This table summarizes calculated values of electron mean free path at 300 K and c-axis product of resistivity and mean free path for 12 crystals of space group P-62m. Each value comes from PBEsol, as implemented in the unnamed code.

| crystal | electron mean free path at 300 K (nm) | c-axis product of resistivity and mean free path (×10⁻¹⁶ Ω m²) |
|---|---|---|
| AlRu5 | 2 | 8.4 |
| Pd5Mo | 3 | 12.8 |
| PtRu2 | 3 | 4.6 |
| NiRu2 | 3 | 5.4 |
| CoRu2 | 4 | 5.9 |
| Rh5Mo | 6 | 4.8 |
| AlAu5 | 11 | 8.1 |
| VN | 12 | 23.5 |
| Ta2VN3 | 15 | 24.1 |
| NbN | 23 | 31.8 |
| Ta2NbN3 | 28 | 32.8 |
| TaN | 33 | 36.5 |

At one end of the range stands TaN, with an electron mean free path at 300 K of 33 nm, and at the other AlRu5, with 2 nm. In most cases, a crystal with a longer electron mean free path at 300 K than another also has a larger c-axis product of resistivity and mean free path. Among the departures from this tendency is Rh5Mo. Its electron mean free path at 300 K of 6 nm exceeds the 2 nm of AlRu5, whereas its c-axis product of resistivity and mean free path (4.8 ×10⁻¹⁶ Ω m²) is smaller than the 8.4 ×10⁻¹⁶ Ω m² found for AlRu5. Averaged over the 3 crystals that contain tantalum, the electron mean free path at 300 K is 25 nm, while the remaining crystals average 7 nm.